### Calculated work function, density of states near the Fermi level, mean nearest-neighbour distance and surface energy of films with (11-20) faces

Included here are 13 films with (11-20) faces, each with its work function, density of states near the Fermi level, mean nearest-neighbour distance and surface energy. The calculations were carried out in Quantum ESPRESSO at the PBEsol level.

```
crystal        crystal structure    film  work function (eV)  DOS within 0.2 eV of the Fermi level (states/eV per atom)  mean nearest-neighbour distance (Å)  surface energy (J/m²)
AlB2(11-20)               P6/mmm   7.5 Å                 4.9                                                        0.2                                 1.91                    2.3
Nb2CN(11-20)                P3m1   9.8 Å                 3.9                                                        0.6                                 2.01                    1.7
NbN(11-20)             NiAs type   7.4 Å                 4.0                                                        0.5                                 2.09                    2.9
ZrWN2(11-20)               P-6m2   5.5 Å                 3.2                                                        0.2                                 2.10                    1.0
TaNbN2(11-20)              P-6m2   7.3 Å                 4.3                                                        0.5                                 2.13                    3.3
Zr2CN(11-20)                R-3m   4.9 Å                 3.4                                                        0.4                                 2.23                    3.4
MoP(11-20)               WC type   4.8 Å                 4.8                                                        0.4                                 2.39                    2.6
PdS(11-20)             NiAs type  10.8 Å                 5.2                                                        0.5                                 2.44                    0.6
ZrMoP2(11-20)              P-6m2   9.9 Å                 4.0                                                        0.6                                 2.45                    2.3
AgRu(11-20)                 R-3m   5.4 Å                 4.6                                                        1.4                                 2.58                    1.9
CaSi2(11-20)           CdI2 type   7.8 Å                 3.9                                                        0.3                                 2.62                    0.9
Ti(11-20)                 P6/mmm   6.8 Å                 4.5                                                        1.9                                 2.62                    2.3
Y3Si2I(11-20)              P-3m1   8.3 Å                 3.5                                                        0.5                                 2.80                    1.2
```

The largest work function in the table belongs to PdS(11-20) (5.2 eV), and the smallest to ZrWN2(11-20) (3.2 eV). There is no discernible trend connecting work function with density of states near the Fermi level in this set. The mean work function is 3.5 eV for the 3 crystals that contain zirconium and 4.4 eV for those that do not.